Below are the transverse speed of sound and density of 17 crystals that contain cadmium. The values come from PET-OMAD-S calculations done in UPET, not from measurement. No calculation was needed for the mean atomic mass, which is given by the formula.

| crystal | structure | transverse speed of sound (km/s) | mean atomic mass (u) | density (g/cm³) |
|---|---|---|---|---|
| MgCdW2O6 | Pmn2_1 | 3.03 | 60.0 | 9.25 |
| SrCd3O4 | Pm-3m | 2.77 | 61.1 | 7.32 |
| Zn3Cd2SeS4 | R3m | 2.26 | 62.8 | 4.75 |
| ZnAl4CdSe8 | C2 | 2.23 | 65.5 | 4.46 |
| MgCdGe | half-Heusler | 2.11 | 69.8 | 5.35 |
| CdF2 | fluorite | 2.11 | 50.1 | 6.38 |
| CdHgP4 | F222 | 2.09 | 72.8 | 5.54 |
| ZnCd4S5 | Cm | 2.02 | 67.5 | 4.77 |
| Zn4Cd6TeSe3S6 | P1 | 2.01 | 74.6 | 5.14 |
| GaCdCu | Pmmm | 1.97 | 81.9 | 7.75 |
| CdSnF6 | R-3 | 1.79 | 43.1 | 4.59 |
| Cd4SnTe4Se | R3m | 1.76 | 115.8 | 7.21 |
| K4CdAsP | R3m | 1.76 | 53.5 | 2.46 |
| Mg2Cd2HgSe4S | Pm | 1.64 | 82.2 | 5.11 |
| MgCd2Hg3S6 | Cm | 1.64 | 86.9 | 5.87 |
| Cd4Te2SeS | Pm | 1.59 | 102.0 | 5.61 |
| CdAu | Pmma | 1.30 | 154.7 | 14.15 |

- The transverse speed of sound ranges from 1.30 km/s for CdAu to 3.03 km/s for MgCdW2O6.
- In most cases, the crystal with the higher mean atomic mass has the lower transverse speed of sound.
- An example that does not fit is ZnAl4CdSe8, whose mean atomic mass (65.5 u) is higher than that of CdSnF6 (43.1 u), although its transverse speed of sound (2.23 km/s) is higher than that of CdSnF6 (1.79 km/s).
- Comparing MgCdGe with K4CdAsP gives another case of this kind. The mean atomic mass is higher for MgCdGe, 69.8 u against 53.5 u for K4CdAsP, but the transverse speed of sound of MgCdGe, at 2.11 km/s, is higher than the 1.76 km/s found for K4CdAsP.